The table lists the density of states near the Fermi level and work function of 10 films that contain cobalt. I calculated all values with WC in SIESTA 5.4.2. The crystal structures used here had been relaxed beforehand with PBEsol.

```
crystal            crystal structure    film  DOS within 0.2 eV of the Fermi level (states/eV per atom)  work function (eV)
CoCu(11-20)                  WC type   4.9 Å                                                      1.073               4.342
CoRh(10-10)                NiAs type   4.5 Å                                                      1.319               4.925
Li2Mg4CoAu(11-20)               R-3m   6.8 Å                                                      0.618               3.421
CoNiSi4(11-20)                  R-3m   3.8 Å                                                      0.487               4.584
CoSi2(111)                  fluorite  15.3 Å                                                      0.465               5.060
FeCoNi(100)                     I4mm   3.7 Å                                                      1.173               3.937
Fe2CoNi(110)                  P4/mmm   8.1 Å                                                      0.754               4.675
BaCo2As2(101)                 I4/mmm  11.1 Å                                                      0.852               3.734
Fe2CoPt(001)                    Cmcm   4.1 Å                                                      0.793               4.752
CaCoNiAs2(100)                 I-4m2   6.0 Å                                                      0.678               3.698
```

Knowing the density of states near the Fermi level of a crystal in this set says little about its work function.